# Calculated density of states near the Fermi level, outward shift of the neighbours and maximum atomic spin moment of point defects in crystals that contain niobium

The table below lists the density of states near the Fermi level, outward shift of the neighbours and maximum atomic spin moment of 8 point defects in crystals that contain niobium. All values were calculated with PBEsol in the unnamed code.

```
crystal	crystal structure	defect	DOS within 0.4 eV of the Fermi level (states/eV per atom)	mean outward shift of neighbours (Å)	max. spin moment of an atom (μB)
TiNbCo4	F-43m	Co-on-Nb antisite, cell of 24 atoms	1.5	-0.053	1.18
Hf3NbCo8	R3m	Co-on-Hf antisite (next to 12 Co, 3 Hf and 1 Nb), cell of 36 atoms	1.3	-0.055	1.01
NbV3O8	Cmmm	O vacancy (site 3 of 3), cell of 23 atoms	0.5	0.309	1.21
Nb2VWO8	Cmm2	O vacancy (site 1 of 4), cell of 23 atoms	0.5	-0.054	1.35
NbFeF6	Fm-3m	Fe vacancy, cell of 31 atoms	0.4	0.106	3.48
NbVO4	I4_1md	V-on-Nb antisite, cell of 36 atoms	0.4	-0.031	1.29
Sr2NbRuO6	I4/m	O vacancy (6-fold site), cell of 29 atoms	0.3	-0.085	0.80
Nb3CrS6	P6_322	Nb vacancy (site 1 of 2), cell of 39 atoms	0.3	-0.019	2.45
```

The outward shift of the neighbours runs from −0.085 Å for the O vacancy in Sr2NbRuO6 up to 0.309 Å for the O vacancy in NbV3O8. There is a tendency here: a larger maximum atomic spin moment usually goes along with a larger outward shift of the neighbours. The trend is not followed by the O vacancy in Nb2VWO8 and the O vacancy in NbV3O8. The maximum atomic spin moment of the O vacancy in Nb2VWO8 is larger (1.35 μB, against 1.21 μB for the O vacancy in NbV3O8), while the outward shift of the neighbours of the O vacancy in Nb2VWO8, at −0.054 Å, is smaller than the 0.309 Å of the O vacancy in NbV3O8.